## Density of states near the Fermi level, degree of spin polarisation near the Fermi level and mean nearest-neighbour distance for a set of crystals of three elements

Calculated density of states near the Fermi level, degree of spin polarisation near the Fermi level and mean nearest-neighbour distance are given for 11 crystals of three elements, using PBE as implemented in GPAW.

| crystal | structure | DOS within 0.2 eV of the Fermi level (states/eV per atom) | degree of spin polarisation (%) | mean nearest-neighbour distance (Å) |
|---|---|---|---|---|
| CrWSb2 | P-6m2 | 0.65 | 4.60 | 2.7487 |
| CrFe3O6 | R3 | 0.57 | 6.16 | 1.9405 |
| VWSb2 | P-6m2 | 0.76 | 8.12 | 2.7154 |
| Al2CoPt | Heusler | 0.31 | 9.29 | 2.5905 |
| AlCu2Mo | F-43m | 0.81 | 14.02 | 2.6217 |
| MnAg2Si | Heusler | 0.33 | 26.22 | 2.7673 |
| Fe3Ni2Pt | P4/mmm | 0.69 | 51.12 | 2.5438 |
| TiFeP | half-Heusler | 1.25 | 51.71 | 2.3805 |
| Al2FeCo | Pmc2_1 | 0.84 | 52.31 | 2.4735 |
| Ni2PdPt | P4mm | 1.37 | 58.33 | 2.5421 |
| HfVGe2 | P4/mmm | 0.89 | 62.08 | 2.6351 |

The highest degree of spin polarisation near the Fermi level in the table belongs to HfVGe2 (62.08 %), the lowest to CrWSb2 (4.60 %). A higher degree of spin polarisation near the Fermi level mostly goes with a higher density of states near the Fermi level, though not in every case. An exception is Al2CoPt, whose degree of spin polarisation near the Fermi level of 9.29 % exceeds that of CrWSb2 (4.60 %), yet whose density of states near the Fermi level (0.31 states/eV per atom) is lower than that of CrWSb2 (0.65 states/eV per atom). For Fe3Ni2Pt and TiFeP, the degrees of spin polarisation near the Fermi level almost coincide at 51.12 % and 51.71 %, while the densities of states near the Fermi level are 0.69 states/eV per atom and 1.25 states/eV per atom.